**Data for point defects in crystals that contain silicon: calculated outward shift of the neighbours, maximum gap near the Fermi level and maximum shift of a host atom**

The following data cover 9 point defects in crystals that contain silicon. For each, the table gives the outward shift of the neighbours, maximum gap near the Fermi level and maximum shift of a host atom, calculated with GFN1-xTB in tblite.

```
crystal   crystal structure                                                                                            defect  mean outward shift of neighbours (Å)  max. gap near the Fermi level (eV)  max. shift of a host atom (Å)
Si5Ge6Sn                 Pm                                                 Ge-on-Si antisite (site 4 of 5), cell of 24 atoms                                  0.03                                0.27                           0.05
SiC                    P3m1                                                         C vacancy (site 2 of 3), cell of 23 atoms                                  0.16                                0.23                           0.16
Si4Ge5Sn                 Cm                                                 Si-on-Ge antisite (site 3 of 5), cell of 30 atoms                                 −0.05                                0.34                           0.05
Si4SnC5                 R3m                                                  C-on-Si antisite (site 4 of 4), cell of 30 atoms                                 −0.27                                1.42                           0.29
SiC3                  P-4m2  Si-on-C antisite (next to 2 C and 2 Si), +1% biaxial strain in the (001) plane, cell of 32 atoms                                  0.24                                1.17                           0.26
Si5SnC6                P3m1                                                         C vacancy (site 5 of 6), cell of 47 atoms                                 −0.16                                0.23                           0.53
SiGe2                  P3m1                                                 Ge-on-Si antisite (site 1 of 2), cell of 24 atoms                                  0.03                                0.28                           0.04
Si7SnC8                  Pm                                                        Si vacancy (site 1 of 7), cell of 31 atoms                                  0.25                                1.59                           0.30
SiGe3                  P3m1                                       Si-on-Ge antisite (next to 3 Ge and 1 Si), cell of 36 atoms                                 −0.03                                0.21                           0.04
```

In this table the maximum gap near the Fermi level and the outward shift of the neighbours show no clear relation to each other. Among these crystals the outward shift of the neighbours is largest for the Si vacancy in Si7SnC8 and smallest for the C-on-Si antisite in Si4SnC5, with values of 0.25 Å and −0.27 Å.